All entries in the table come from PBEsol calculations in VASP 6.6.1 and give the shear modulus and c-axis Drude plasma energy of 8 crystals of space group P-3m1.

| crystal | shear modulus (GPa) | c-axis Drude plasma energy (eV) |
|---|---|---|
| Hf2TiN3 | 179 | 7.245 |
| Pd3Si2 | 34 | 6.567 |
| HfTi2CN2 | 189 | 4.982 |
| NiPdSn2 | 43 | 4.762 |
| HfAl2Ru3 | 102 | 4.225 |
| In3Ir2 | 55 | 4.209 |
| Al2CuRu3 | 107 | 4.202 |
| ZrSi2N3 | 166 | 1.213 |

No clear trend connects shear modulus with c-axis Drude plasma energy in this set. Averaged over the 3 crystals that contain nitrogen, the shear modulus is 178 GPa, against 68 GPa for the rest. Values of shear modulus range from 34 GPa for Pd3Si2 to 189 GPa for HfTi2CN2.